Density and mean nearest-neighbour distance across crystals that contain titanium, as calculated

The density and mean nearest-neighbour distance shown for these 12 crystals that contain titanium are calculated values, obtained with rVV10 in VASP 6.6.1. Unlike the other columns, the mean atomic mass comes straight from the formula rather than from the calculations.

| crystal | structure | density (g/cm³) | mean atomic mass (u) | mean nearest-neighbour distance (Å) |
|---|---|---|---|---|
| HfTiTe6 | Pm | 6.963 | 124.0 | 2.903 |
| TiNbN2 | P4/mmm | 6.681 | 42.2 | 2.180 |
| Ti3WTe8 | P-6m2 | 6.617 | 112.4 | 2.811 |
| TiCoSi | Pnma | 5.683 | 45.0 | 2.401 |
| TiFeI6 | R3 | 5.152 | 108.1 | 2.795 |
| TiAlI6 | R3 | 4.819 | 104.5 | 2.813 |
| Ti3ReTeS7 | P3m1 | 4.722 | 56.8 | 2.480 |
| Ti2MoSe2S4 | P3m1 | 4.395 | 53.1 | 2.473 |
| TiSnSeS3 | P3m1 | 4.180 | 57.0 | 2.554 |
| Ti2VSe2S4 | P3m1 | 3.991 | 48.1 | 2.454 |
| MgTiO3 | I4/mcm | 3.711 | 24.0 | 2.006 |
| TiS2 | Cm | 3.176 | 37.3 | 2.460 |

Where the mean atomic mass is higher, the mean nearest-neighbour distance is usually larger too. One pair that goes against it is TiCoSi and TiS2. Although TiCoSi has the higher mean atomic mass, 45.0 u compared with 37.3 u, its mean nearest-neighbour distance of 2.401 Å is smaller than the 2.460 Å of TiS2. MgTiO3 has the smallest mean nearest-neighbour distance in the set, 2.006 Å, while that of HfTiTe6 is the largest, at 2.903 Å.